For 9 crystals of three elements, the volumes per atom were calculated with PET-OMat-S in UPET 0.3.1 and collected in the table below. No calculation was needed for the mean atomic mass, which followed from the formula.

| crystal | structure | volume per atom (Å³) | mean atomic mass (u) |
|---|---|---|---|
| VMn3O8 | C2/m | 9.93 | 28.65 |
| Sc7AlN8 | P2/m | 11.18 | 28.36 |
| Al2CoCu | P4/mmm | 12.44 | 44.11 |
| Fe4Si3Pb | R3 | 13.07 | 64.35 |
| ZnRu2Si | P4/mmm | 13.23 | 73.90 |
| NbSnBi | Cc | 23.92 | 140.20 |
| Y2CdS4 | spinel | 25.73 | 59.78 |
| Cs3NaH4 | Pmmm | 28.66 | 53.22 |
| Ba3BiP | P6_3/mmc | 42.83 | 130.39 |

Of all entries, Ba3BiP had the largest volume per atom, at 42.83 Å³, and VMn3O8 the smallest, at 9.93 Å³. In most pairs of crystals, the one with the larger volume per atom also had the higher mean atomic mass. An example that did not follow was Cs3NaH4 against ZnRu2Si. The volume per atom was 28.66 Å³ for Cs3NaH4 and 13.23 Å³ for ZnRu2Si, yet the mean atomic mass of Cs3NaH4 (53.22 u) was lower than that of ZnRu2Si (73.90 u).